**Computed band gap and mean nearest-neighbour distance of crystals of space group I4_1/amd**

I ran PBE calculations in CP2K 2026.2 for 9 crystals of space group I4_1/amd, and the table gives the band gap and mean nearest-neighbour distance that came out of them.

```
crystal,band gap (eV),mean nearest-neighbour distance (Å)
ScPO4,4.421,1.6609
LuVO4,2.865,1.8127
LuAsO4,3.412,1.8203
YVO4,2.833,1.8215
YAsO4,3.491,1.8275
RhO2,0.000,1.9977
W2N,0.000,2.1109
LuVS4,0.564,2.2471
LuVSe4,0.272,2.3796
```

- On the whole, the band gap is smaller where the mean nearest-neighbour distance is larger, though not in every case.
- The tendency does not hold for YAsO4 and LuVO4. The mean nearest-neighbour distance of YAsO4 is 1.8275 Å and that of LuVO4 is 1.8127 Å, but the band gap of YAsO4, 3.491 eV, is larger than the 2.865 eV of LuVO4.
- The mean nearest-neighbour distance ranges from 1.6609 Å for ScPO4 to 2.3796 Å for LuVSe4.